Computed densities in crystals that contain zirconium

For this exercise I calculated the densities of 11 crystals that contain zirconium with PBE, running VASP, and collected the results in the table below. The mean atomic mass column is taken from the formula, not from the calculations.

| crystal | structure | density (g/cm³) | mean atomic mass (u) |
|---|---|---|---|
| BaSrZrNbO6 | P4mm | 5.863 | 51 |
| ZrTiN | Cmmm | 5.931 | 51 |
| Zr3TaAl2C2 | P3m1 | 6.671 | 67 |
| ZrWSi4 | C2/m | 7.042 | 65 |
| Zr4GaIn | P-6m2 | 7.115 | 92 |
| ZrTa2Si6 | C222 | 7.516 | 69 |
| ZrNb2N3 | Immm | 7.851 | 53 |
| ZrRuMo4N6 | P3m1 | 8.765 | 55 |
| ZrHfN2 | R-3m | 10.379 | 74 |
| Zr2HfTa3N6 | Pmm2 | 12.040 | 82 |
| ZrNbAu2 | Amm2 | 12.774 | 145 |

Crystals with a higher density mostly have a higher mean atomic mass as well. Not every pair fits. The mean atomic mass of ZrNb2N3 is lower than that of Zr3TaAl2C2 (53 u against 67 u), although the density of ZrNb2N3 is higher (7.851 g/cm³ against 6.671 g/cm³). The atoms in Zr3TaAl2C2 are heavier than those in ZrNb2N3, yet Zr3TaAl2C2 is less dense. The larger volume per atom accounts for this: 16.6 Å³ against 11.2 Å³, and density is simply mean atomic mass over volume per atom. Of all entries, ZrNbAu2 has the highest density, at 12.774 g/cm³, and BaSrZrNbO6 the lowest, at 5.863 g/cm³.